Using tblite with GFN1-xTB, we computed the maximum shift of a host atom and gap between filled and empty levels of 13 point defects in crystals that contain selenium. The table gives the values.

| crystal | crystal structure | defect | max. shift of a host atom (Å) | gap between filled and empty levels (eV) |
|---|---|---|---|---|
| PtSe2 | – | Pt-on-Se antisite, sheet, cell of 36 atoms | 0.03 | 1.1 |
| TiSe2 | – | Se-on-Ti antisite, sheet, cell of 36 atoms | 0.07 | 0.0 |
| WMoSe2S2 | P-6m2 | S vacancy, cell of 23 atoms | 0.07 | 0.1 |
| W4SeS7 | P3m1 | S vacancy (site 1 of 7), cell of 47 atoms | 0.07 | 0.2 |
| W2Se3S | P-6m2 | F interstitial, cell of 37 atoms | 0.16 | 0.0 |
| WMoSe4 | P-6m2 | Mo vacancy, −1.6% biaxial strain in the (0001) plane, cell of 23 atoms | 0.29 | 0.0 |
| WSe2 | P6_3/mmc | Cu interstitial, cell of 25 atoms | 0.35 | 0.0 |
| W4Se5S3 | Pm | W vacancy (site 2 of 4), cell of 23 atoms | 0.48 | 0.0 |
| MoSeS | P6_3mc | S interstitial, cell of 25 atoms | 0.69 | 0.7 |
| Mo2SeS3 | P3m1 | Se interstitial, cell of 25 atoms | 0.91 | 0.4 |
| ZrSe2 | CdI2 type | Zr vacancy, +0.75% biaxial strain in the (0001) plane, cell of 26 atoms | 0.94 | 0.4 |
| MoSe2 | P6_3/mmc | Mo interstitial, cell of 25 atoms | 1.36 | 0.0 |
| WMo3Se8 | P-6m2 | Se interstitial, cell of 37 atoms | 1.41 | 0.7 |

No clear trend linked the gap between filled and empty levels to the maximum shift of a host atom in this set of crystals. We split the table into the 6 crystals that contain molybdenum and the rest. Their mean maximum shifts of a host atom were 0.79 Å and 0.30 Å.